# Computed gap between filled and empty levels and distance to the site's neighbours for a set of point defects in crystals that contain iridium

Calculations with r2SCAN in VASP supply the gap between filled and empty levels and distance to the site's neighbours of the 9 point defects in crystals that contain iridium gathered in the following table.

```
crystal      crystal structure                      defect  gap between filled and empty levels (eV)  mean distance to neighbours (Å)
Co3IrSi4                    R3  Pt-doped, cell of 32 atoms                                      0.00                           2.6105
ZnIr2B2                 I4/mmm  Au-doped, cell of 25 atoms                                      0.00                           2.7999
GaIr                 CsCl type  Cu-doped, cell of 32 atoms                                      0.00                           2.5747
IrSi                     P2_13  Pd-doped, cell of 32 atoms                                      0.00                           2.7470
TaIrTe4                      –             16.7% Nb, sheet                                      0.03                           2.8917
Ir2Se3                    Pbcn                    12.5% Co                                      0.12                           2.4437
IrSb3                     Im-3  Rh-doped, cell of 32 atoms                                      0.23                           2.6271
CuIrGeS4                  Imma  Si-doped, cell of 28 atoms                                      0.86                           2.3376
Hf4CoIr3Sb4              P-43m  Bi-doped, cell of 24 atoms                                      1.30                           2.9809
```

Here the distance to the site's neighbours and the gap between filled and empty levels appear to vary independently of each other.